Using AM05 as implemented in VASP 6.6.1, we computed the maximum atomic spin moment and gap between filled and empty levels of 6 point defects in crystals that contain oxygen. The table below summarizes these values. Before these calculations, the structures had been relaxed with r2SCAN.

```
crystal    crystal structure                        defect  max. spin moment of an atom (μB)  gap between filled and empty levels (eV)
AlGa2InO6                 R3  Al vacancy, cell of 39 atoms                               0.4                                      0.00
BaSnP2O8                C2/m                      12.5% Si                               0.4                                      0.08
Na4SeSO8                F222    Cl-doped, cell of 28 atoms                               0.2                                      0.48
LiNbO3                   R-3    Sn-doped, cell of 40 atoms                               0.2                                      0.00
Ba3Nb2O8                R-3m    Ge-doped, cell of 26 atoms                               0.3                                      0.00
YTaO4                   C2/c    Ba-doped, cell of 24 atoms                               0.3                                      0.06
```

No clear connection between the maximum atomic spin moment and the gap between filled and empty levels emerges from these values.